Films with (11-20) faces: mean nearest-neighbour distance and surface energy

Each row gives mean nearest-neighbour distance and surface energy for one of 9 films with (11-20) faces. The numbers were calculated with PET-OMat-S, using UPET 0.3.1.

\begin{tabular}{lrrrr}
\hline
crystal & crystal structure & film & mean nearest-neighbour distance (Å) & surface energy (J/m²) \\
\hline
HfTi3CN3(11-20) & R3m & 6.2 Å & 2.0133 & 2.71 \\
HfWN2(11-20) & P-6m2 & 5.8 Å & 2.0792 & 1.94 \\
Ni3Ge2(11-20) & P-6m2 & 7.7 Å & 2.3636 & 1.23 \\
CoRh(11-20) & WC type & 5.2 Å & 2.4866 & 2.39 \\
Ga4InAs5(11-20) & R3m & 6.1 Å & 2.4962 & 0.53 \\
Li4AlCu2Ag(11-20) & R-3m & 4.2 Å & 2.5206 & 0.53 \\
VGe2Sb(11-20) & R3m & 5.4 Å & 2.5333 & 0.58 \\
ZnSiSb2(11-20) & P3m1 & 6.5 Å & 2.5776 & 0.28 \\
La2BiSb(11-20) & R-3m & 9.2 Å & 3.1873 & 0.83 \\
\hline
\end{tabular}

Of all entries, HfTi3CN3(11-20) has the highest surface energy, 2.71 J/m². ZnSiSb2(11-20) has the lowest one, 0.28 J/m². A larger mean nearest-neighbour distance mostly goes with a lower surface energy here. La2BiSb(11-20) and Ga4InAs5(11-20) go against this tendency. La2BiSb(11-20) has the larger mean nearest-neighbour distance (3.1873 Å against 2.4962 Å), but its surface energy is higher (0.83 J/m² against 0.53 J/m²). The mean nearest-neighbour distance of CoRh(11-20) (2.4866 Å) is close to that of Li4AlCu2Ag(11-20) (2.5206 Å). The surface energy, however, is 2.39 J/m² for CoRh(11-20) and 0.53 J/m² for Li4AlCu2Ag(11-20). The mean surface energy is 0.56 J/m² for the 3 crystals that contain antimony. It is 1.55 J/m² for all other entries.